Density and mean nearest-neighbour distance of crystals that contain hafnium

The table below lists density and mean nearest-neighbour distance for 10 crystals that contain hafnium, calculated with SevenNet-l3i5 in SevenNet. The mean atomic mass in the table is not a result of the calculations. It follows directly from the chemical formula.

| crystal | structure | mean atomic mass (u) | density (g/cm³) | mean nearest-neighbour distance (Å) |
|---|---|---|---|---|
| HfTiO4 | P-42_1m | 48 | 6.875 | 1.99 |
| HfSiN2O | Cc | 50 | 5.427 | 1.73 |
| Zr6HfMoO16 | I222 | 45 | 5.089 | 2.08 |
| HfSe | WC type | 129 | 10.922 | 2.73 |
| Sr2HfTiO6 | P4/mcc | 50 | 6.300 | 2.13 |
| HfMoN2 | C2/m | 76 | 11.252 | 2.20 |
| HfSi2SnO8 | Cmm2 | 40 | 6.507 | 1.85 |
| HfGeO4 | R-3m | 53 | 8.547 | 2.11 |
| Sr3ZrHf2O9 | P4/mmm | 57 | 6.576 | 2.24 |
| Hf5CuSn3 | P6_3/mcm | 146 | 11.709 | 2.82 |

Of all entries, Hf5CuSn3 has the largest mean nearest-neighbour distance (2.82 Å) and HfSiN2O the smallest (1.73 Å). In general, the mean nearest-neighbour distance is larger where the mean atomic mass is higher. An exception is found in HfSiN2O and Zr6HfMoO16: the mean atomic mass of HfSiN2O is higher (50 u against 45 u), but its mean nearest-neighbour distance of 1.73 Å is smaller than the 2.08 Å of Zr6HfMoO16.